**Maximum zone-centre phonon frequency without LO shift, transverse speed of sound, minimum optical phonon frequency and Grüneisen parameter, crystals of two elements**

The table lists maximum zone-centre phonon frequency without LO shift, transverse speed of sound, minimum optical phonon frequency and Grüneisen parameter for 12 crystals of two elements. All values are calculated with PBEsol in VASP.

```json
[
  {"crystal": "TaSi2", "structure": "P6_222", "max. phonon at Γ, no LO shift (cm⁻¹)": 410.55, "transverse speed of sound (km/s)": 4.1, "min. optical phonon at Γ (cm⁻¹)": 108.7, "Grüneisen parameter at 300 K": 1.586},
  {"crystal": "AlCl3", "structure": "R-3c", "max. phonon at Γ, no LO shift (cm⁻¹)": 365.63, "transverse speed of sound (km/s)": 3.5, "min. optical phonon at Γ (cm⁻¹)": 116.8, "Grüneisen parameter at 300 K": 1.211},
  {"crystal": "Cu2Sb", "structure": "P4/nmm", "max. phonon at Γ, no LO shift (cm⁻¹)": 198.33, "transverse speed of sound (km/s)": 2.2, "min. optical phonon at Γ (cm⁻¹)": 81.4, "Grüneisen parameter at 300 K": 2.241},
  {"crystal": "NbAs2", "structure": "C2/m", "max. phonon at Γ, no LO shift (cm⁻¹)": 296.41, "transverse speed of sound (km/s)": 3.6, "min. optical phonon at Γ (cm⁻¹)": 131.6, "Grüneisen parameter at 300 K": 1.314},
  {"crystal": "MgTe", "structure": "R3m", "max. phonon at Γ, no LO shift (cm⁻¹)": 269.91, "transverse speed of sound (km/s)": 1.7, "min. optical phonon at Γ (cm⁻¹)": 33.2, "Grüneisen parameter at 300 K": 0.386},
  {"crystal": "Mg2Ge", "structure": "antifluorite", "max. phonon at Γ, no LO shift (cm⁻¹)": 254.25, "transverse speed of sound (km/s)": 3.7, "min. optical phonon at Γ (cm⁻¹)": 217.4, "Grüneisen parameter at 300 K": 1.373},
  {"crystal": "SrSi", "structure": "Cmcm", "max. phonon at Γ, no LO shift (cm⁻¹)": 353.11, "transverse speed of sound (km/s)": 3.0, "min. optical phonon at Γ (cm⁻¹)": 110.0, "Grüneisen parameter at 300 K": 1.284},
  {"crystal": "YRh2", "structure": "cubic Laves", "max. phonon at Γ, no LO shift (cm⁻¹)": 273.07, "transverse speed of sound (km/s)": 2.8, "min. optical phonon at Γ (cm⁻¹)": 70.0, "Grüneisen parameter at 300 K": 1.905},
  {"crystal": "NaO", "structure": "Immm", "max. phonon at Γ, no LO shift (cm⁻¹)": 865.41, "transverse speed of sound (km/s)": 3.2, "min. optical phonon at Γ (cm⁻¹)": 192.5, "Grüneisen parameter at 300 K": 1.495},
  {"crystal": "Al3Ag", "structure": "Cmmm", "max. phonon at Γ, no LO shift (cm⁻¹)": 328.10, "transverse speed of sound (km/s)": 2.6, "min. optical phonon at Γ (cm⁻¹)": 91.1, "Grüneisen parameter at 300 K": 2.337},
  {"crystal": "TaMo", "structure": "P4/nmm", "max. phonon at Γ, no LO shift (cm⁻¹)": 263.67, "transverse speed of sound (km/s)": 2.7, "min. optical phonon at Γ (cm⁻¹)": 134.4, "Grüneisen parameter at 300 K": 1.657},
  {"crystal": "TiO", "structure": "NiAs type", "max. phonon at Γ, no LO shift (cm⁻¹)": 497.73, "transverse speed of sound (km/s)": 5.6, "min. optical phonon at Γ (cm⁻¹)": 248.1, "Grüneisen parameter at 300 K": 2.110}
]
```

Where minimum optical phonon frequency is higher, transverse speed of sound is mostly higher as well. For NaO the minimum optical phonon frequency is higher than for TaSi2 (192.5 cm⁻¹, 108.7 cm⁻¹), but the transverse speed of sound is lower (3.2 km/s, 4.1 km/s).

The tendency also fails for Al3Ag and YRh2: with a higher minimum optical phonon frequency than YRh2 (91.1 cm⁻¹ against 70.0 cm⁻¹), Al3Ag still has a lower transverse speed of sound (2.6 km/s against 2.8 km/s). The highest transverse speed of sound belongs to TiO at 5.6 km/s, the lowest transverse speed of sound to MgTe at 1.7 km/s.